This entry collects maximum atomic spin moment and formation energy of 15 crystals that contain nickel, each obtained with PBE in Quantum ESPRESSO 7.5.

| crystal | structure | max. spin moment of an atom (μB) | formation energy (eV/atom) |
|---|---|---|---|
| Ni2Ir | I4/mcm | 0.377 | 0.37 |
| Fe5Co3Ni2 | Cmmm | 2.790 | -0.01 |
| CoNiCuIr | Pmm2 | 1.613 | 0.07 |
| SrNi4PbO6 | Cmmm | 0.300 | -1.08 |
| Fe2Ni8PdPt | Pm | 2.973 | -0.06 |
| FeNi2B3 | C2/m | 0.781 | -0.28 |
| Fe3Ni3Pt | R3m | 2.805 | 0.00 |
| NiCu2Ir | P3m1 | 0.619 | 0.08 |
| FeNi3 | I4/mmm | 2.866 | -0.08 |
| Fe3Ni4Hg | Pmmm | 2.847 | 0.07 |
| Co2Ni3Cu | Cm | 1.841 | 0.03 |
| Ni2Pd | P6_3/mmc | 0.808 | 0.16 |
| MnNi2Ge2 | Cmcm | 3.474 | -0.15 |
| Ni4N | Pm-3m | 0.675 | 0.10 |
| CaNi2O4 | Cmcm | 0.604 | -1.36 |

The maximum atomic spin moment of MnNi2Ge2, 3.474 μB, is the largest maximum atomic spin moment listed, while that of SrNi4PbO6, 0.300 μB, is the smallest maximum atomic spin moment. Knowing the formation energy of a crystal here says little about its maximum atomic spin moment. Averaged over the 6 crystals that contain iron, the maximum atomic spin moment is 2.510 μB, compared with 1.146 μB for the rest.